The table lists the calculated density, c-axis lattice thermal conductivity at 300 K and volume per atom of 7 crystals of space group I-4m2, obtained with PET-MAD-S 1.6 in UPET.

```
crystal     density (g/cm³)  c-axis lattice thermal conductivity at 300 K (W/(m K))  volume per atom (Å³)
Zn3SeS2               4.558                                                      15                  20.6
GaB2P3                3.594                                                      55                  14.2
Ga3AsP2               4.548                                                      29                  21.1
Zn3Be2SeS4            3.882                                                      17                  18.0
Al2BAs3               4.062                                                      45                  19.7
MgCd2SeS2             4.259                                                       6                  25.5
AlB2N3                3.451                                                     138                   7.3
```

The density broadly follows the volume per atom: crystals whose volume per atom is larger mostly have a higher density. Although the volume per atom of MgCd2SeS2 is larger than that of Zn3SeS2 (25.5 Å³ against 20.6 Å³), its density is lower (4.259 g/cm³ against 4.558 g/cm³).

Dividing the mean atomic mass by the volume per atom gives the density. The factor 1.6605 converts the result from u per Å³ to g/cm³. Crystals that contain boron, 3 in number, average a density of 3.702 g/cm³, the others 4.312 g/cm³. Among these crystals the density is highest for Zn3SeS2 (4.558 g/cm³) and lowest for AlB2N3 (3.451 g/cm³).